Here you will find calculated values of the ionisation energy, minimum direct gap and mean nearest-neighbour distance for 15 films that contain tin. The calculations were done with r2SCAN in the unnamed plane-wave code.

```
crystal            crystal structure    film  ionisation energy (eV)  minimum direct gap (eV)  mean nearest-neighbour distance (Å)
Sr2ZrSnO6(100)                P4/mbm   5.8 Å                    5.71                     3.51                               2.0842
Sr2SnO4(110)                    Cmce   7.8 Å                    5.14                     3.06                               2.1111
CaSnO3(10-11)                    R-3   9.1 Å                    5.23                     2.82                               2.0593
Ba2Sn3O8(110)                   C2/m  17.1 Å                    5.07                     2.65                               2.1257
SnSiO4(010)                     Cmmm   6.5 Å                    7.84                     2.39                               1.8388
Ge2SnO6(001)                    C2/c  10.6 Å                    7.51                     1.93                               1.7908
Mg2SnS3(010)                    Immm  13.7 Å                    4.40                     1.30                               2.6246
SnPbTeS(11-20)                   R3m   8.8 Å                    4.62                     1.29                               2.7417
ZnSnAsP(010)                      Cc   8.1 Å                    5.25                     1.23                               2.4139
Si3Ge2SnC2(11-20)               P3m1   3.6 Å                    5.13                     1.18                               2.0153
GeSn4Te5(110)                     I4  13.9 Å                    4.56                     1.04                               2.9170
GeSn3C2(11-20)                  P3m1   3.8 Å                    4.92                     0.93                               2.1640
Si3GeSnC3(11-20)                P3m1   6.7 Å                    4.75                     0.80                               1.9266
Zn2GeSnAs4(100)                  I-4   8.6 Å                    5.10                     0.60                               2.4459
Cu2SnTe3(100)                   Imm2   4.3 Å                    4.66                     0.46                               2.5504
```

GeSn4Te5(110) has the largest mean nearest-neighbour distance in this set, 2.9170 Å, while Ge2SnO6(001) has the smallest, 1.7908 Å. Looking at the mean nearest-neighbour distance and the ionisation energy side by side, one tends to fall as the other rises. Compare ZnSnAsP(010) with Si3GeSnC3(11-20). Although ZnSnAsP(010) has the larger mean nearest-neighbour distance (2.4139 Å, against 1.9266 Å for Si3GeSnC3(11-20)), its ionisation energy of 5.25 eV is higher than the 4.75 eV of Si3GeSnC3(11-20).